# Mean nearest-neighbour distance, minimum direct gap and density across crystals that contain potassium

The rows hold 14 crystals that contain potassium. Their mean nearest-neighbour distance, minimum direct gap and density are calculated values, obtained with RPBE in SIESTA. The mean atomic mass was not computed. It is read off the chemical formula.

```
crystal           structure  mean nearest-neighbour distance (Å)  minimum direct gap (eV)  density (g/cm³)  mean atomic mass (u)
KTaO3                   R-3                                2.096                      4.6             5.50                    54
K2TaNbO6                R3m                                2.096                      2.4             5.46                    45
KScHf2O6               Amm2                                2.106                      3.5             6.18                    54
KAlO2                 Fd-3m                                2.168                      3.1             2.41                    25
KHf2BiO6               Amm2                                2.170                      3.5             7.84                    70
KNaTa2O6             P4/mmm                                2.171                      2.3             6.63                    52
KHf2BiO6               Pmm2                                2.178                      3.0             7.85                    70
K2TaNbO6             P4/mmm                                2.191                      1.8             5.60                    45
KZnF3      cubic perovskite                                2.280                      5.2             3.59                    32
KScO2                  R-3m                                2.335                      4.2             3.31                    29
KAsO2                  R-3m                                2.405                      1.6             3.90                    37
KSbO2                  R-3m                                2.536                      1.4             4.46                    48
KBiO2                  R-3m                                2.587                      1.7             6.15                    70
K2CuBiBr6             Fm-3m                                2.962                      1.5             3.95                    83
```

The density of KHf2BiO6 (Pmm2) is the highest here, at 7.85 g/cm³. That of KAlO2 is the lowest, at 2.41 g/cm³. Where the mean atomic mass is higher, the density is mostly higher too. K2CuBiBr6 breaks the tendency. With 83 u, its mean atomic mass is higher than the 52 u of KNaTa2O6. Its density of 3.95 g/cm³ is lower than the 6.63 g/cm³ of KNaTa2O6. K2CuBiBr6 is less dense than KNaTa2O6, although its atoms are heavier. They take up more room: 34.9 Å³ per atom, against 13.0 Å³. Density is mean atomic mass over volume per atom, so this explains it fully. Of the crystals, 3 contain hafnium. Their mean density is 7.29 g/cm³, against 4.63 g/cm³ for the others. Replacing one element by the next in its group gives KAsO2 3.90 g/cm³, KSbO2 4.46 g/cm³, KBiO2 6.15 g/cm³. The density increases each time.